We calculated the density and lattice parameter a of 6 crystals of space group P-4m2 that contain lead with PBEsol. The calculations were run in CP2K. The results are in the table. We did not calculate the mean atomic mass. It comes directly from the formula of each crystal.

\begin{tabular}{lrrr}
\hline
crystal & density (g/cm³) & mean atomic mass (u) & a (Å) \\
\hline
GePb4C3 & 8.793 & 117.18 & 3.8811 \\
MnAl2RePb2 & 9.887 & 118.25 & 4.3065 \\
Ge2SnPb & 6.214 & 117.79 & 4.4664 \\
SiPb3 & 7.286 & 162.42 & 4.6571 \\
GeSnPb2 & 6.877 & 151.44 & 4.6910 \\
Ca2Sn3Pb3 & 7.641 & 132.24 & 4.8736 \\
\hline
\end{tabular}

Of all the crystals, Ca2Sn3Pb3 has the largest lattice parameter a (4.8736 Å). GePb4C3 has the smallest lattice parameter a (3.8811 Å). In most cases, a higher mean atomic mass goes with a larger lattice parameter a. There may be exceptions. An exception is SiPb3. Its mean atomic mass is higher than that of Ca2Sn3Pb3, at 162.42 u against 132.24 u. Its lattice parameter a is smaller, though, at 4.6571 Å against 4.8736 Å. The mean lattice parameter a is 4.6770 Å for the 3 crystals that contain tin. It is 4.2816 Å for the other crystals.